**Minimum direct gaps of crystals that contain zinc**

With r2SCAN in VASP, the minimum direct gaps were calculated for 8 crystals that contain zinc. The table collects the results. The geometries come from an earlier relaxation with rev-vdW-DF2. Of the listed quantities, only the mean atomic mass is not a calculated result, since the formula fixes it.

```
crystal    structure  minimum direct gap (eV)  mean atomic mass (u)
ZnGeO2        P4/nmm                     2.35                  42.5
ZnCl2           R-3m                     4.98                  45.4
ZnSnO2            Cm                     2.36                  54.0
ZnSnO2          P4mm                     2.16                  54.0
ZnGeSn2O4         Cm                     1.42                  54.9
ZnCdSnO3        P4mm                     0.52                  57.4
ZnSn3O4         P4mm                     1.95                  60.7
ZnHgSn2O4       P4mm                     0.24                  70.9
```

At the top end of the minimum direct gap range stands ZnCl2 with 4.98 eV. The bottom end is ZnHgSn2O4 with 0.24 eV. As a tendency, minimum direct gap drops as mean atomic mass grows. Entries with a higher mean atomic mass generally show a smaller minimum direct gap. Against this tendency, ZnCl2 has a higher mean atomic mass than ZnGeO2 (45.4 u against 42.5 u) but a larger minimum direct gap (4.98 eV against 2.35 eV).